The table lists 17 films that contain arsenic with their density of states near the Fermi level, work function and net spin moment per atom, all calculated with PBEsol in VASP.

| crystal | crystal structure | film | DOS within 0.2 eV of the Fermi level (states/eV per atom) | work function (eV) | net moment per atom (μB) |
|---|---|---|---|---|---|
| Cr2SbAs(100) | Pmn2_1 | 5.5 Å | 0.60 | 4.5 | 1.46 |
| MnCoAs(100) | Pmm2 | 5.3 Å | 0.87 | 4.3 | 1.43 |
| Mn3CuAs2(100) | – | 7 Å, Cu at the surface | 0.68 | 4.4 | 1.32 |
| BaCr2As2(101) | I4/mmm | 7.6 Å | 0.71 | 4.1 | 1.12 |
| LaPrMn2As2(100) | – | 8 Å, Pr at the surface | 1.72 | 2.9 | 0.91 |
| Mn2AsP(010) | Pmc2_1 | 11.8 Å | 0.63 | 3.7 | 0.89 |
| CrPtSbAs(10-10) | – | 7 Å, As at the surface | 0.51 | 4.9 | 0.81 |
| KMnFeAs2(110) | Cmme | 9.7 Å | 0.68 | 3.7 | 0.69 |
| CrFeAs2(010) | Pmc2_1 | 18.1 Å | 0.71 | 3.9 | 0.63 |
| MnNiAs2(11-20) | – | 7 Å, Mn at the surface | 0.66 | 4.8 | 0.55 |
| BaNbMnAs2(100) | I-4m2 | 4.0 Å | 0.52 | 4.0 | 0.38 |
| Ba2CoPdAs2(11-20) | – | 9 Å, Co at the surface | 0.89 | 3.1 | 0.37 |
| Fe2SbAs3(100) | – | 10 Å, Sb at the surface | 0.67 | 4.4 | 0.16 |
| LaCo2As2(101) | I4/mmm | 3.7 Å | 0.93 | 4.6 | 0.15 |
| Ca3Co6As4P2(101) | – | 11 Å, P at the surface | 0.68 | 4.7 | 0.06 |
| CaCo2As2(101) | – | 11 Å, As at the surface | 0.71 | 4.6 | 0.05 |
| BaCo2As2(101) | I4/mmm | 11.1 Å | 0.83 | 4.1 | 0.04 |

The net spin moment per atom ranges from 0.04 μB for BaCo2As2(101) up to 1.46 μB for Cr2SbAs(100). Knowing the work function of a crystal in this set says little about its net spin moment per atom. The 4 crystals that contain chromium have a mean net spin moment per atom of 1.01 μB, the others one of 0.54 μB.